For 11 crystals that contain magnesium, the minimum direct gaps were obtained from PBE calculations carried out in FLEUR, and the results are compiled below. The geometries used here were obtained from an earlier relaxation with PBEsol. Unlike the other quantities, the mean atomic mass is fixed by the chemical formula and requires no calculation.

| crystal | structure | mean atomic mass (u) | minimum direct gap (eV) |
|---|---|---|---|
| NaMgF3 | cubic perovskite | 20.86 | 6.58 |
| MgH2 | rutile | 8.77 | 4.61 |
| MgTiO3 | R3m | 24.03 | 3.26 |
| MgTe | zinc blende | 75.95 | 2.46 |
| Mg4TeSe3 | P-43m | 57.72 | 2.15 |
| Mg2Zn3O5 | I-4m2 | 32.47 | 1.46 |
| MgCd3Se2S2 | Cmm2 | 72.95 | 1.31 |
| MgPbTeSe | R3m | 109.52 | 0.97 |
| MgHgS2 | P6_3mc | 72.25 | 0.81 |
| Mg2Zn2TeSe3 | R3m | 67.99 | 0.55 |
| MgHg2Te3 | I-4m2 | 134.71 | 0.19 |

The minimum direct gaps range from 0.19 eV for MgHg2Te3 to 6.58 eV for NaMgF3. A larger minimum direct gap is generally accompanied by a lower mean atomic mass, although the trend is not strict. An exception is provided by MgTe and Mg2Zn2TeSe3: MgTe has the larger minimum direct gap (2.46 eV against 0.55 eV), yet its mean atomic mass is higher (75.95 u against 67.99 u). The 5 crystals that contain tellurium show a mean minimum direct gap of 1.26 eV, compared with 3.00 eV for the remaining ones.